## Films with (11-20) faces: electron affinity, ionisation energy and band gap

The table lists the electron affinity, ionisation energy and band gap of 17 films with (11-20) faces, calculated with HSE06+D3(BJ) in VASP. The structures used here come from an earlier relaxation with PBEsol.

| crystal | crystal structure | film | electron affinity (eV) | ionisation energy (eV) | band gap (eV) |
|---|---|---|---|---|---|
| InN(11-20) | wurtzite | 7.1 Å | 4.62 | 5.9 | 1.28 |
| AlTlAsP(11-20) | P3m1 | 6.2 Å | 4.53 | 5.6 | 1.05 |
| Zn2Si2BiSb2As(11-20) | – | 8 Å, Bi at the surface | 4.15 | 4.7 | 0.58 |
| CdHgTeSe(11-20) | R3m | 6.7 Å | 4.04 | 5.7 | 1.69 |
| Al2PN(11-20) | R3m | 8.6 Å | 4.00 | 5.4 | 1.43 |
| LiInTe2(11-20) | P3m1 | 6.8 Å | 3.95 | 6.0 | 2.02 |
| AlGaPN(11-20) | P3m1 | 7.0 Å | 3.82 | 5.8 | 2.02 |
| AlGa2InSb4(11-20) | P3m1 | 8.8 Å | 3.70 | 5.2 | 1.52 |
| GaInSb2(11-20) | R3m | 8.9 Å | 3.66 | 4.9 | 1.24 |
| Cd2HgSeS2(11-20) | P3m1 | 4.2 Å | 3.63 | 6.3 | 2.63 |
| Ga3AlAs4(11-20) | P3m1 | 4.0 Å | 3.46 | 6.0 | 2.54 |
| Li2Ag2BrCl3(11-20) | R3m | 9.5 Å | 3.41 | 7.2 | 3.76 |
| ZnSe(11-20) | wurtzite | 11.9 Å | 3.33 | 6.4 | 3.05 |
| CdZnS2(11-20) | P3m1 | 3.9 Å | 3.12 | 6.9 | 3.79 |
| Al4C3(11-20) | R-3m | 6.7 Å | 3.02 | 5.2 | 2.22 |
| MgO(11-20) | wurtzite | 8.3 Å | 2.16 | 6.7 | 4.58 |
| SrCaO2(11-20) | P-6m2 | 3.4 Å | 1.06 | 2.5 | 1.39 |

Of the crystals listed, InN(11-20) has the largest electron affinity, 4.62 eV, and SrCaO2(11-20) has the smallest, 1.06 eV. There is a general tendency for the band gap to be smaller where the electron affinity is larger. Cd2HgSeS2(11-20) and SrCaO2(11-20) run against this tendency. Although the electron affinity of Cd2HgSeS2(11-20) is larger, 3.63 eV as against 1.06 eV, its band gap (2.63 eV) is larger than that of SrCaO2(11-20) (1.39 eV). The mean electron affinity is 4.15 eV for the 3 crystals that contain nitrogen and 3.37 eV for all others.